Table of formation energy and mean nearest-neighbour distance for crystals of space group I-4

The table lists the formation energy and mean nearest-neighbour distance of 8 crystals of space group I-4. All values were calculated with SevenNet-0 in SevenNet.

```
crystal     formation energy (eV/atom)  mean nearest-neighbour distance (Å)
Mg4HgTe5                        -0.751                                2.822
MgGa2Se4                        -0.798                                2.477
MgZnGaCuS4                      -0.836                                2.346
ZrTiSn2O8                       -2.345                                1.984
Ti2SiGeO8                       -2.503                                1.778
SrCaZrRuO6                      -2.511                                2.124
Zr2TiGeO8                       -2.882                                1.885
HfTiSi2O8                       -2.941                                1.737
```

In most pairs of crystals, the one with the higher formation energy also has the larger mean nearest-neighbour distance. Not every crystal fits. ZrTiSn2O8 has the higher formation energy (-2.345 eV/atom, against -2.511 eV/atom for SrCaZrRuO6) but the smaller mean nearest-neighbour distance (1.984 Å, against 2.124 Å). The formation energy is highest for Mg4HgTe5, at -0.751 eV/atom, and lowest for HfTiSi2O8, at -2.941 eV/atom.